### Fermi velocity and density of states near the Fermi level for a set of crystals that contain silicon

Below are calculated values of Fermi velocity and density of states near the Fermi level for 15 crystals that contain silicon. The calculations used PBEsol in FLEUR MaX-R8.1. r2SCAN was used for the preceding structure relaxation.

| crystal | mean Fermi velocity (×10⁵ m/s) | DOS within 0.2 eV of the Fermi level (states/eV per atom) |
|---|---|---|
| GaSi (I-4m2) | 11.3 | 0.4 |
| PtIrSi (half-Heusler) | 10.6 | 0.3 |
| Pt2Si (I4/mmm) | 10.4 | 0.3 |
| W2SiGe (Cmmm) | 6.6 | 0.7 |
| NiPdSi2 (Pmm2) | 6.2 | 0.3 |
| Mo2SiGe (Cmmm) | 5.2 | 0.8 |
| HfTiSiC (R3m) | 4.7 | 0.4 |
| WSiC2 (P3m1) | 4.7 | 0.3 |
| TiNbSiGe (Cmm2) | 4.0 | 0.5 |
| CaSi (Cmcm) | 3.4 | 0.5 |
| TiMoSiC (R3m) | 3.4 | 0.8 |
| IrSi (CsCl type) | 3.2 | 1.2 |
| CoSi (Pmmn) | 2.8 | 0.6 |
| CoSi (CsCl type) | 2.5 | 0.9 |
| TiCrSiC (R3m) | 2.3 | 1.0 |

- The density of states near the Fermi level tends to fall as the Fermi velocity rises. Some crystals do not follow this.
- Mo2SiGe and CaSi do not fit the tendency. The Fermi velocity is 5.2 ×10⁵ m/s for Mo2SiGe and 3.4 ×10⁵ m/s for CaSi. The density of states near the Fermi level is 0.8 states/eV per atom for Mo2SiGe and 0.5 states/eV per atom for CaSi, so the density of states near the Fermi level of Mo2SiGe is higher.
- W2SiGe and HfTiSiC form a further exception. W2SiGe has the higher Fermi velocity, 6.6 ×10⁵ m/s against 4.7 ×10⁵ m/s, yet its density of states near the Fermi level is higher, 0.7 states/eV per atom against 0.4 states/eV per atom.